# Comparing density and mean nearest-neighbour distance across crystals of space group P6_3/mmc

The table below lists the density and mean nearest-neighbour distance of 10 crystals of space group P6_3/mmc, all calculated with SevenNet-0 in SevenNet.

| crystal | density (g/cm³) | mean nearest-neighbour distance (Å) |
|---|---|---|
| Sr2Ge | 4.19 | 3.33 |
| ScCd3 | 7.30 | 3.08 |
| RbCdBr3 | 4.09 | 3.02 |
| In3Au | 8.35 | 2.86 |
| Al | 2.72 | 2.85 |
| BaZrS3 | 4.15 | 2.75 |
| MnCoGe | 8.34 | 2.43 |
| CrSi | 3.78 | 2.37 |
| CaHfO3 | 6.16 | 2.14 |
| ScZn4InO7 | 5.31 | 2.01 |

Looking at the density, the two ends are In3Au (8.35 g/cm³) and Al (2.72 g/cm³). For these crystals, the density does not follow the mean nearest-neighbour distance in any obvious way. The mean nearest-neighbour distance is almost the same for In3Au (2.86 Å) and Al (2.85 Å), while the density differs clearly: 8.35 g/cm³ against 2.72 g/cm³.